For 12 crystals that contain titanium, the band gaps were calculated with LDA, using ABINIT. The results are gathered in the table below. These calculations start from structures that had been relaxed with PBE, not with the method used for the values themselves. The mean atomic mass follows from the formula alone, so it is not among the calculated results. Calculations of this kind do not tell us whether all of these crystals can actually be made, and some of them exist only on paper.

| crystal | structure | mean atomic mass (u) | band gap (eV) |
|---|---|---|---|
| HfTi2Pb3O9 | P4/mmm | 69.3 | 1.639 |
| TiSnPb2O6 | R3m | 67.7 | 2.524 |
| ZrTiPb2O6 | R3m | 64.9 | 2.647 |
| PbTiO3 | cubic perovskite | 60.6 | 1.628 |
| PbTiO3 | Amm2 | 60.6 | 2.155 |
| TiVP2 | Imm2 | 40.2 | 0.000 |
| Zr2TiSiO8 | I-4m2 | 32.2 | 3.449 |
| Ca2ZrTiO6 | Fm-3m | 31.5 | 2.377 |
| TiO2 | rutile | 26.6 | 1.784 |
| TiO2 | Fd-3m | 26.6 | 3.187 |
| TiSiC2 | P3m1 | 25.0 | 0.890 |
| TiSiN2O | Cm | 24.0 | 1.984 |

If we compare the mean atomic mass with the band gap, no clear pattern appears in this set of crystals. Among the crystals in the table, Zr2TiSiO8 has the largest band gap (3.449 eV), and TiVP2 has the smallest band gap (0.000 eV).